LAMMPS 22 Jul 2025 was used to calculate elastic constant C44, minimum optical phonon frequency and elastic constant C12 at the EAM level for 18 crystals that contain cobalt, and the table reports the values obtained.

| crystal | C44 (GPa) | min. optical phonon at Γ (cm⁻¹) | C12 (GPa) |
|---|---|---|---|
| CoCu2 (I4/mmm) | 84 | 150.2 | 50.98 |
| Co6Ni5Cu (P3m1) | 58 | 34.0 | 141.85 |
| CoNi2Cu2 (R-3m) | 59 | 75.5 | 101.36 |
| Ti2TaCo8W (R3m) | 67 | 58.2 | 135.62 |
| Co6NiPt (P-6m2) | 67 | 102.2 | 164.99 |
| TiTaCo (P3m1) | 34 | 70.5 | 111.70 |
| Co6WMo (P4/mmm) | 98 | 108.3 | 219.81 |
| Fe4Co3Pd (P4/mmm) | 120 | 82.0 | 166.76 |
| Al2Co2Cu (R-3m) | 38 | 71.3 | 62.36 |
| CoNi2Cu (P4mm) | 110 | 144.7 | 67.50 |
| TiCoPtMo (F-43m) | 76 | 150.8 | 156.94 |
| Co5Pd (P-6m2) | 55 | 58.8 | 158.58 |
| FeCoNi2 (Heusler) | 109 | 215.0 | 140.19 |
| Al2CoCu2 (R3m) | 30 | 59.8 | 60.50 |
| CoCu2 (CdI2 type) | 46 | 94.4 | 97.31 |
| CoAg (P4/nmm) | 70 | 94.3 | 82.19 |
| FeCo2Ni4Pt (P4mm) | 110 | 116.1 | 155.18 |
| CoNi2Pd (F-43m) | 88 | 187.0 | 144.46 |

The data show a tendency for a higher minimum optical phonon frequency to go with a higher elastic constant C44. The tendency does not hold for TiCoPtMo compared with Fe4Co3Pd. Although the minimum optical phonon frequency of TiCoPtMo is higher (150.8 cm⁻¹ against 82.0 cm⁻¹), its elastic constant C44, 76 GPa, is lower than the 120 GPa of Fe4Co3Pd. CoCu2 (CdI2 type) and Ti2TaCo8W also run counter to the tendency. Of the two, CoCu2 (CdI2 type) has the higher minimum optical phonon frequency (94.4 cm⁻¹ versus 58.2 cm⁻¹), while its elastic constant C44 is lower (46 GPa versus 67 GPa).